Maximum atomic spin moment, gap between filled and empty levels and substitution energy in point defects in crystals that contain boron

I ran PBE calculations in CP2K 2026.2 for 7 point defects in crystals that contain boron, and the table collects the resulting maximum atomic spin moment, gap between filled and empty levels and substitution energy.

```
crystal   crystal structure                             defect  max. spin moment of an atom (μB)  gap between filled and empty levels (eV)  substitution energy (eV)
TaNbB2O8              I-4m2          W-doped, cell of 48 atoms                              0.83                                     0.564                      3.86
B4PN3                    Cm          O-doped, cell of 32 atoms                              0.80                                     0.418                      0.40
AlB2N3                 Imm2          C-doped, cell of 30 atoms                              0.58                                     0.754                      3.72
MgTiB2O6                R-3         Ag-doped, cell of 40 atoms                              0.44                                     0.000                      6.10
BP                        –  Si-doped, sheet, cell of 32 atoms                              0.41                                     0.267                      1.77
GaBO3                  R-3c         Cd-doped, cell of 40 atoms                              0.23                                     0.000                      7.99
AlBO3                  R-3c         Hg-doped, cell of 40 atoms                              0.18                                     0.000                      9.21
```

I see a general tendency for the gap between filled and empty levels to be larger when the maximum atomic spin moment is larger. It is a tendency, not a law. The rule does not hold for W-doped TaNbB2O8 compared with C-doped AlB2N3. Its maximum atomic spin moment is larger (0.83 μB versus 0.58 μB), but its gap between filled and empty levels is smaller (0.564 eV versus 0.754 eV). If I separate the 4 crystals that contain oxygen from the others, their mean gap between filled and empty levels comes to 0.141 eV, compared with 0.480 eV.